## Computed maximum shift of a host atom and density of states near the Fermi level of point defects in crystals that contain carbon

This table lists maximum shift of a host atom and density of states near the Fermi level for 9 point defects in crystals that contain carbon. All values were calculated with PBE in VASP.

\begin{tabular}{lrrrr}
\hline
crystal & crystal structure & defect & max. shift of a host atom (Å) & DOS within 0.4 eV of the Fermi level (states/eV per atom) \\
\hline
W2C & P-31m & W vacancy, cell of 26 atoms & 0.11 & 0.49 \\
ZrHf4C5 & R-3m & C vacancy (site 1 of 3), cell of 29 atoms & 0.11 & 0.15 \\
HfTi2CN2 & I4/mmm & N interstitial, cell of 31 atoms & 0.66 & 0.31 \\
Li2Se3C & P6\_3/mcm & Se vacancy, cell of 35 atoms & 1.26 & 0.15 \\
NbVC2 & R-3m & Nb vacancy, cell of 27 atoms & 0.14 & 0.40 \\
MoC & WC type & C interstitial, cell of 37 atoms & 0.06 & 0.22 \\
Ga2CO & P3m1 & O vacancy, cell of 35 atoms & 0.12 & 0.18 \\
Ti4CN3 & P4/mmm & C-on-N antisite (site 2 of 2), cell of 32 atoms & 0.03 & 0.36 \\
TaC & I4/mmm & O interstitial, −2\% biaxial strain in the (001) plane, cell of 33 atoms & 0.34 & 0.29 \\
\hline
\end{tabular}

The densities of states near the Fermi level and the maximum shifts of a host atom in this table are not clearly related. The maximum shift of a host atom ranges from 0.03 Å for the C-on-N antisite in Ti4CN3 to 1.26 Å for the Se vacancy in Li2Se3C.